Calculations with PBEsol in the unnamed code provide the longitudinal speed of sound, bulk modulus and elastic constant C33 of the 9 crystals of two elements shown in the table below.

\begin{tabular}{lrrrr}
\hline
crystal & structure & longitudinal speed of sound (km/s) & bulk modulus (GPa) & C33 (GPa) \\
\hline
GeSn & wurtzite & 4.1 & 53 & 116.45 \\
AuPb & NiAs type & 2.7 & 74 & 131.21 \\
Lu2C & R-3m & 3.5 & 74 & 128.88 \\
Ti5Cu3 & P4/mmm & 5.8 & 137 & 169.68 \\
ZnPt & P4/mmm & 4.4 & 204 & 241.00 \\
Ti2N & P-31m & 8.4 & 215 & 374.80 \\
AuRu & WC type & 4.5 & 246 & 339.58 \\
ZrPt8 & I4/mmm & 4.5 & 268 & 357.68 \\
RhW & P4/mmm & 5.8 & 322 & 539.51 \\
\hline
\end{tabular}

Of the crystals listed, RhW has the highest elastic constant C33, at 539.51 GPa, and GeSn the lowest elastic constant C33, at 116.45 GPa. The table shows a broad tendency for the elastic constant C33 to follow the bulk modulus: where the bulk modulus is higher, the elastic constant C33 is usually higher too. AuRu departs from this tendency. Its bulk modulus is higher than that of Ti2N (246 GPa against 215 GPa), yet its elastic constant C33 is lower (339.58 GPa against 374.80 GPa).